## Worked example: gap between filled and empty levels and maximum atomic spin moment of point defects in crystals that contain nitrogen

We begin with a table of 8 point defects in crystals that contain nitrogen, giving the gap between filled and empty levels and maximum atomic spin moment of each as calculated with LDA in the program GPAW. Before these calculations were made, each structure was relaxed using HSE06.

```
crystal       crystal structure                                      defect  gap between filled and empty levels (eV)  max. spin moment of an atom (μB)
MgGeN2                   Pna2_1                  Bi-doped, cell of 32 atoms                                       0.0                             0.103
Y2C3N6                     C2/m                  Se-doped, cell of 33 atoms                                       0.4                             0.116
Ge3N4                    P6_3/m                  Au-doped, cell of 42 atoms                                       0.2                             0.234
LiH3C3N3ClO3                R3m                 H vacancy, cell of 27 atoms                                       0.6                             0.247
Si3Sn3N8                     C2  Sn vacancy (site 2 of 2), cell of 27 atoms                                       0.0                             0.273
SiN2                       Pa-3                  Rh-doped, cell of 48 atoms                                       0.1                             0.412
Si2N2O                   Cmc2_1                  Mo-doped, cell of 60 atoms                                       0.6                             1.402
BN                     wurtzite                  Ni-doped, cell of 72 atoms                                       0.2                             1.474
```

Looking down the maximum atomic spin moment column, the values run from 0.103 μB for Bi-doped MgGeN2 up to 1.474 μB for Ni-doped BN. Knowing the gap between filled and empty levels of a crystal in this table tells us little about its maximum atomic spin moment.